**A table of band gap and lattice parameter a for crystals of space group I4_1/amd that contain silver**

Below are calculated values of the band gap and lattice parameter a for 14 crystals of space group I4_1/amd that contain silver, obtained with r2SCAN in the unnamed plane-wave code.

\begin{tabular}{lrr}
\hline
crystal & band gap (eV) & a (Å) \\
\hline
LiAg & 0.000 & 3.972 \\
AlAg & 0.000 & 4.002 \\
AgPt & 0.000 & 4.090 \\
TiAg & 0.000 & 4.165 \\
LuAgO2 & 0.311 & 4.504 \\
DyAgO2 & 0.000 & 4.569 \\
NdAgO2 & 0.000 & 4.659 \\
LaAgO2 & 0.654 & 4.713 \\
LuAgS2 & 1.180 & 5.348 \\
CaAg2O2 & 1.655 & 5.482 \\
SrAg2O2 & 1.792 & 5.613 \\
Ag2PbO2 & 1.233 & 5.622 \\
BaAg2O2 & 2.167 & 5.856 \\
SrAg2S2 & 2.494 & 6.100 \\
\hline
\end{tabular}

Replacing one element by its heavier group neighbours raises the band gap at each step: CaAg2O2 1.655 eV, SrAg2O2 1.792 eV, BaAg2O2 2.167 eV. On the whole, crystals with a larger lattice parameter a also tend to have a larger band gap, although the trend is not without exceptions. NdAgO2 and LuAgO2 go against this tendency: with a lattice parameter a of 4.659 Å, NdAgO2 exceeds LuAgO2 (4.504 Å) in this respect, yet its band gap, 0.000 eV, is smaller than that of LuAgO2, 0.311 eV.